Computed maximum atomic spin moment and maximum gap near the Fermi level of selected point defects in crystals that contain oxygen

The table below lists the maximum atomic spin moment and maximum gap near the Fermi level of 8 point defects in crystals that contain oxygen, calculated with r2SCANh in the unnamed plane-wave code. Each crystal structure was first relaxed with PBEsol, and the calculations were then performed on the relaxed structures.

| crystal | crystal structure | defect | max. spin moment of an atom (μB) | max. gap near the Fermi level (eV) |
|---|---|---|---|---|
| Bi2SeO2 | I4/mmm | P-doped, cell of 25 atoms | 0.497 | 0.5 |
| Zr3Ti2Pb5O15 | Cm | Al-doped, cell of 25 atoms | 0.100 | 1.6 |
| ScAlBi2O6 | R3 | Al vacancy, cell of 39 atoms | 0.057 | 2.5 |
| TaNbO5 | P2/m | H-doped, cell of 28 atoms | 0.131 | 3.3 |
| Mg3Zn2O5 | R-3m | Zn vacancy, cell of 39 atoms | 0.229 | 4.2 |
| TiSiO4 | C2 | B-doped, cell of 36 atoms | 0.237 | 4.3 |
| Al3GaO6 | Cm | Zn-doped, cell of 30 atoms | 0.187 | 4.9 |
| HfTiO4 | F-43m | Ga-doped, cell of 24 atoms | 0.141 | 5.3 |

In this table there is no clear relation between the maximum gap near the Fermi level and the maximum atomic spin moment. P-doped Bi2SeO2 has the largest maximum atomic spin moment in the table, at 0.497 μB, whereas the smallest maximum atomic spin moment belongs to the Al vacancy in ScAlBi2O6, at 0.057 μB.